The change in volume per atom, distance to the site's neighbours and density of states near the Fermi level of 7 point defects in crystals that contain lithium were calculated with PBEsol in SIESTA 5.4.2 and are gathered in the table that follows.

```
crystal     crystal structure                                                               defect  change in volume (%)  mean distance to neighbours (Å)  DOS within 0.4 eV of the Fermi level (states/eV per atom)
SrLi2             cubic Laves                                           La-doped, cell of 48 atoms                 −2.00                             3.71                                                        0.8
CaLi2             cubic Laves                                           La-doped, cell of 24 atoms                 −1.08                             3.59                                                        0.8
Li                       R-3m                                           Sc-doped, cell of 48 atoms                  0.11                             3.08                                                        0.5
Li4La2InTl               R-3m                                           Zn-doped, cell of 32 atoms                 −0.73                             3.01                                                        0.4
LiZn3                P6_3/mmc                                           Ga-doped, cell of 24 atoms                  1.64                             2.70                                                        0.2
Li2InNi                 F-43m                                                               25% Co                  0.27                             2.66                                                        0.5
LiInO                    Cmmm  Pb-doped, −0.8% biaxial strain in the (110) plane, cell of 24 atoms                  1.71                             2.29                                                        0.2
```

The largest change in volume per atom in the set belongs to Pb-doped LiInO (1.71 %), and the smallest belongs to La-doped SrLi2 (−2.00 %). Crystals with a larger change in volume per atom tend to have a smaller distance to the site's neighbours, though the trend is not strict. Among the crystals that break the pattern are Sc-doped Li and Zn-doped Li4La2InTl, where a larger change in volume per atom for Sc-doped Li (0.11 % against −0.73 %) goes with a larger distance to the site's neighbours (3.08 Å against 3.01 Å).